**Elastic constant C44, Young's modulus and density of states near the Fermi level of crystals that contain magnesium**

The table holds calculated elastic constant C44, Young's modulus and density of states near the Fermi level for 12 crystals that contain magnesium. The method was r2SCAN, and the program was VASP. The mean atomic mass was worked out from the formula. It is not a result of the calculations.

| crystal | structure | mean atomic mass (u) | C44 (GPa) | Young's modulus (GPa) | DOS within 0.2 eV of the Fermi level (states/eV per atom) |
|---|---|---|---|---|---|
| MgGa3 | Cu3Au type | 58.4 | 13.79 | 38.80 | 0.33 |
| BaMgSi | P4/nmm | 63.2 | 20.96 | 62.81 | 0.09 |
| Mg3P | Cu3Au type | 26.0 | 21.28 | 46.54 | 0.37 |
| MgSn3S4 | Pm-3m | 63.6 | 22.91 | 88.56 | 0.02 |
| Mg3Sb | Cu3Au type | 48.7 | 23.06 | 55.61 | 0.38 |
| Mg3Sn | Cu3Au type | 47.9 | 26.99 | 73.06 | 0.37 |
| MgScAg2 | Heusler | 71.3 | 46.47 | 82.67 | 0.63 |
| Mg3GaN | Pm-3m | 31.3 | 71.09 | 146.42 | 0.28 |
| MgTi | CsCl type | 36.1 | 81.59 | 97.89 | 0.76 |
| MgNi2Sn | Heusler | 65.1 | 88.17 | 144.02 | 0.48 |
| MgGaNi2 | Heusler | 52.9 | 96.96 | 123.63 | 0.59 |
| Mg3CuO4 | Pm-3m | 25.1 | 131.82 | 286.37 | 0.17 |

Of all the crystals, Mg3CuO4 has the highest elastic constant C44. It is 131.82 GPa. At the other end stands MgGa3, with 13.79 GPa. As a rule, the elastic constant C44 is higher in the crystals whose Young's modulus is higher. The rule is not strict. Compare MgSn3S4 and Mg3Sn. The Young's modulus is higher for MgSn3S4, 88.56 GPa against 73.06 GPa. Still, the elastic constant C44 of MgSn3S4 is lower, 22.91 GPa against 26.99 GPa.